Take 6 sheets that contain sulfur. Their layer spacing, electron affinity, energy above the bulk and ionisation energy were worked out with PBE+D3 in CP2K, and that is what the table shows.

```
crystal      form  layer spacing (Å)  electron affinity (eV)  energy above the bulk (J/m²)  ionisation energy (eV)
SnS2     4 layers               5.85                     5.6                           0.3                    6.82
Bi2S2O   2 layers              14.04                     4.5                           0.7                    5.19
In2SeS   2 layers               8.05                     4.6                           0.3                    5.74
Sb2S3    3 layers               9.24                     5.3                           0.3                    5.71
Bi2Se2S  2 layers               9.50                     5.3                           0.4                    5.86
Bi2S3    2 layers               9.16                     5.6                           0.4                    6.34
```

Looking across the table, a larger layer spacing tends to come with a higher energy above the bulk. Compare Sb2S3 with Bi2S3. The layer spacing is larger for Sb2S3 (9.24 Å against 9.16 Å), but the energy above the bulk of Sb2S3 is lower (0.3 J/m² against 0.4 J/m²). Averaged over the 3 crystals that contain bismuth, the layer spacing is 10.90 Å. For the remaining ones it is 7.71 Å.